For 9 films that contain tin we calculated the work function, mean nearest-neighbour distance and surface energy with r2SCAN+rVV10, using the unnamed plane-wave code, and collected the results in the table below.

```
crystal            crystal structure    film  work function (eV)  mean nearest-neighbour distance (Å)  surface energy (J/m²)
HfSnO4(010)                     Cmmm   3.5 Å               5.943                                2.035                    2.4
CoSn2(101)                    I4/mcm   8.2 Å               4.439                                2.580                    1.0
NiIrSn4(101)                  P4/mmm  14.5 Å               4.434                                2.678                    0.9
NiSn(001)                       Pnma   8.7 Å               4.386                                2.517                    1.4
AuPdSn8(010)                    C222  11.5 Å               4.194                                2.771                    0.6
SnPb2Te2Se(10-10)              P-3m1   3.9 Å               4.089                                2.916                    0.6
SnPb2Se3(11-20)                P-3m1   6.4 Å               4.075                                2.888                    0.7
Ba4CdHgSn2(10-10)               R-3m   8.7 Å               2.796                                3.472                    0.7
La2Ni2Sn(100)                 P4/mbm  11.2 Å               2.466                                2.666                    1.3
```

Of the crystals listed, HfSnO4(010) has the largest work function (5.943 eV) and La2Ni2Sn(100) the smallest (2.466 eV). As a rule, the work function is smaller where the mean nearest-neighbour distance is larger. This is a tendency, not a strict law.

Compare SnPb2Te2Se(10-10) with La2Ni2Sn(100). Although SnPb2Te2Se(10-10) has the larger mean nearest-neighbour distance (2.916 Å, against 2.666 Å), its work function of 4.089 eV is larger than the 2.466 eV of La2Ni2Sn(100). NiIrSn4(101) (2.678 Å) and La2Ni2Sn(100) (2.666 Å) are close in mean nearest-neighbour distance, but their work functions differ clearly, at 4.434 eV and 2.466 eV.